The table below lists the band gap, effective electron mass and mean nearest-neighbour distance of 9 crystals of space group P4/mmm. All values were calculated with r2SCAN in VASP.

| crystal | band gap (eV) | electron mass (mₑ) | mean nearest-neighbour distance (Å) |
|---|---|---|---|
| KLiBr2 | 4.8 | 0.410 | 3.10 |
| BaSrHf2O6 | 4.3 | 0.484 | 2.23 |
| CaHf2PbO6 | 3.5 | 0.696 | 2.21 |
| Al5GaN6 | 3.4 | 0.535 | 2.01 |
| CsRbH2 | 2.5 | 0.495 | 3.11 |
| Ba3Zr2TiO9 | 2.2 | 0.774 | 2.21 |
| Ba4Sn5PbO15 | 1.7 | 0.222 | 2.23 |
| La2LuAlO6 | 1.6 | 0.637 | 2.10 |
| CsSnI2Cl | 0.5 | 0.091 | 3.20 |

Looking down the table, one sees that the mean nearest-neighbour distance mostly runs opposite to the effective electron mass: crystals with a larger effective electron mass usually have a smaller mean nearest-neighbour distance. CsRbH2 is an exception to this trend: its effective electron mass is larger than that of Ba4Sn5PbO15 (0.495 mₑ against 0.222 mₑ), yet its mean nearest-neighbour distance is larger (3.11 Å against 2.23 Å). The effective electron mass ranges from 0.091 mₑ for CsSnI2Cl to 0.774 mₑ for Ba3Zr2TiO9.